Poisson's ratio, minimum optical phonon frequency, Debye temperature and lattice parameter a in a set of crystals of space group Fm-3m that contain oxygen

For 13 crystals of space group Fm-3m that contain oxygen, the Poisson's ratio, minimum optical phonon frequency, Debye temperature and lattice parameter a were calculated with PET-OMat-S using UPET 0.3.1, and the results are given below.

| crystal | Poisson's ratio | min. optical phonon at Γ (cm⁻¹) | elastic Debye temperature (K) | a (Å) |
|---|---|---|---|---|
| KBaV2O6 | 0.226 | -601.7 | 654.6 | 7.8510 |
| KBaTi2O6 | 0.243 | -183.6 | 619.8 | 8.0064 |
| BaCaMn2O6 | 0.215 | -161.9 | 566.2 | 7.8276 |
| K2WSnO6 | 0.239 | 124.0 | 561.9 | 8.0894 |
| BaSrZr2O6 | 0.248 | -130.6 | 539.9 | 8.4101 |
| La2FeCoO6 | 0.268 | -198.9 | 539.6 | 7.7369 |
| RbLaV2O6 | 0.302 | -604.4 | 526.4 | 7.8514 |
| Ti2SnPbO6 | 0.282 | -198.5 | 505.1 | 7.9201 |
| La2TiFeO6 | 0.289 | -217.0 | 487.5 | 7.8350 |
| BaSrHf2O6 | 0.243 | -110.3 | 484.7 | 8.3408 |
| Sr2FeOsO6 | 0.274 | -101.2 | 480.7 | 7.9437 |
| Ba2LaFeO6 | 0.280 | 57.6 | 388.1 | 8.4985 |
| CoWPb2O6 | 0.345 | -121.9 | 318.1 | 8.0838 |

The highest minimum optical phonon frequency belongs to K2WSnO6, at 124.0 cm⁻¹, while RbLaV2O6 has the lowest, at -604.4 cm⁻¹. As a tendency, the lattice parameter a increases with the minimum optical phonon frequency, so crystals with a higher minimum optical phonon frequency mostly show a larger lattice parameter a.

The tendency does not hold for BaCaMn2O6 and RbLaV2O6. Although the minimum optical phonon frequency of BaCaMn2O6 is higher (-161.9 cm⁻¹ against -604.4 cm⁻¹), its lattice parameter a is smaller (7.8276 Å against 7.8514 Å). Sr2FeOsO6 and BaSrZr2O6 form another exception: Sr2FeOsO6 has the higher minimum optical phonon frequency (-101.2 cm⁻¹ against -130.6 cm⁻¹), but its lattice parameter a of 7.9437 Å is smaller than the 8.4101 Å of BaSrZr2O6.

A negative entry in this phonon table represents an imaginary frequency. Where one appears, the structure cannot be stable in the given form. These calculations do not show whether all of these crystals can be made, and some of them exist only on paper.